The minimum optical phonon frequency and density of crystals that contain tin

I used MACE 0.3.16 with MACE-MPA-0 to calculate the minimum optical phonon frequency and density for 12 crystals that contain tin. The table gives the values I obtained.

| crystal | structure | min. optical phonon at Γ (cm⁻¹) | density (g/cm³) |
|---|---|---|---|
| FeCo2Sn3 | Cmmm | 70.2 | 8.502 |
| ZrSnPb2O6 | Cm | -73.6 | 8.074 |
| SnPb4Te3S2 | R-3m | -59.9 | 7.362 |
| SnPb2SeS2 | P3m1 | 26.0 | 6.807 |
| ZnCuSn4O10 | Amm2 | -34.5 | 5.841 |
| SnSiO4 | I4_1md | -69.4 | 5.654 |
| TiSiSn2O8 | C2/m | 82.9 | 5.620 |
| Sn2SeS | R-3m | 15.3 | 5.471 |
| MgSnN2 | R3m | 119.7 | 4.857 |
| Be2Sn | antifluorite | 184.4 | 4.826 |
| Si4Ge7Sn3 | R3m | 29.5 | 4.679 |
| Al2Sn2O7 | C2/m | -169.1 | 4.634 |

Comparing the minimum optical phonon frequency with the density, I did not see a consistent pattern in these crystals. Averaged over the 3 crystals that contain lead, the density is 7.414 g/cm³. For the remaining crystals the average is 5.565 g/cm³.

The negative entries among the phonon frequencies are imaginary frequencies. Their presence tells me that this form of the structure is not stable. Whether all of these crystals can be made is not something calculations of this kind can show, and some are known only on paper.